## Notes on elastic constant C13, Debye temperature and longitudinal speed of sound in crystals of three elements

Below are 11 crystals of three elements with their elastic constant C13, Debye temperature and longitudinal speed of sound. All values were calculated in MACE 0.3.16 at the MACE-MPA-0 level.

```
crystal,C13 (GPa),elastic Debye temperature (K),longitudinal speed of sound (km/s)
LiTaO2 (P6_3/mmc),65.04,500.7,5.712
FeNiSb (P-62m),83.04,220.3,4.091
Ni2CuRu (R3m),121.60,442.1,5.798
TaCr3Si4 (R3),129.98,494.2,6.588
Th2AlH4 (I4/mcm),59.84,363.6,4.530
Ta3CrC2 (P6_3/mmc),137.25,385.7,5.253
Hf4VC5 (I4/mmm),121.13,575.3,6.677
TaNbO4 (P-42_1m),209.31,450.8,6.710
K2BrCl (P4/mmm),2.30,181.7,3.159
SrMgTe2 (P4/mmm),15.91,232.0,3.859
VAl3O6 (R3),125.17,821.0,9.440
```

In crystals whose elastic constant C13 is higher, the longitudinal speed of sound is mostly higher. Against the trend, Ta3CrC2 has a longitudinal speed of sound of 5.253 km/s, lower than the 6.677 km/s of Hf4VC5, even though its elastic constant C13 of 137.25 GPa is higher than the 121.13 GPa of Hf4VC5.